For 14 crystals that contain lithium, the net spin moments per atom were calculated with PBE+U in GPAW, and the results are collected in the table. The crystal structures had been relaxed with PBEsol before these calculations. The mean atomic mass in the table is not a result of the calculations but follows directly from the chemical formula.

| crystal | mean atomic mass (u) | net moment per atom (μB) |
|---|---|---|
| Cs4NaLiCo2F12 (R3m) | 45 | 0.40 |
| LiNi3AgSbO8 (R3m) | 39 | 0.21 |
| Li2Ni3SbO8 (R-3m) | 31 | 0.21 |
| LiMgFe4O8 (F-43m) | 27 | 1.36 |
| Li3NbV3O8 (C2/m) | 26 | 0.17 |
| Li2VMn3O8 (R-3m) | 26 | 0.86 |
| NaLiMn2O4 (Pmm2) | 25 | 0.00 |
| K2LiMnF6 (Fm-3m) | 25 | 0.40 |
| LiMg2Mn3O8 (R3m) | 25 | 0.71 |
| Li2MnCoO4 (I-4m2) | 24 | 0.93 |
| LiCrO2 (C2/m) | 23 | 0.00 |
| LiFeS2O8 (C2/m) | 21 | 0.42 |
| Li2MnF6 (P-42_1m) | 20 | 0.33 |
| Li2MnO2 (P-3m1) | 20 | 1.00 |

There is no obvious connection here between the mean atomic mass and the net spin moment per atom.